Density of states near the Fermi level and work function for a set of films with (11-20) faces

The table below lists the density of states near the Fermi level and work function of 14 films with (11-20) faces, all calculated with optB86b-vdW in VASP 6.6.1. These calculations start from structures that had already been relaxed with PBE.

```
crystal          crystal structure    film  DOS within 0.2 eV of the Fermi level (states/eV per atom)  work function (eV)
AlWN2(11-20)                  P3m1   9.0 Å                                                        0.3                3.89
Li2ZnSi3(11-20)               P3m1   8.1 Å                                                        0.3                4.21
Si2GeC(11-20)                  R3m   6.9 Å                                                        0.3                4.59
CdSnTe2(11-20)                R-3m   6.7 Å                                                        0.3                4.76
TiNbCN(11-20)                  R3m   9.3 Å                                                        0.4                3.80
VB2(11-20)                  P6/mmm   9.0 Å                                                        0.5                5.36
CoNiAs2(11-20)               P-3m1   3.6 Å                                                        0.5                4.94
ScAlAs2(11-20)                R-3m   5.7 Å                                                        0.5                4.29
PtTeSe(11-20)                P-3m1   7.8 Å                                                        0.6                5.11
ZrAl(11-20)                WC type  10.8 Å                                                        0.8                3.36
TiTaSi2(11-20)                R-3m   7.2 Å                                                        0.8                4.70
MoP(11-20)                 WC type   9.7 Å                                                        0.9                4.79
CoCu(11-20)                WC type   6.2 Å                                                        1.1                4.66
CoPd(11-20)                   R-3m   9.4 Å                                                        1.3                4.67
```

The work function is largest for VB2(11-20), at 5.36 eV, and smallest for ZrAl(11-20), at 3.36 eV. Comparing the work function with the density of states near the Fermi level row by row, no consistent pattern shows up.

Averaged over the 3 entries that contain aluminium, the work function is 3.85 eV, while the remaining crystals average 4.69 eV. Despite a very similar work function, 4.59 eV and 4.66 eV, the density of states near the Fermi level of Si2GeC(11-20) (0.3 states/eV per atom) is clearly different from that of CoCu(11-20) (1.1 states/eV per atom).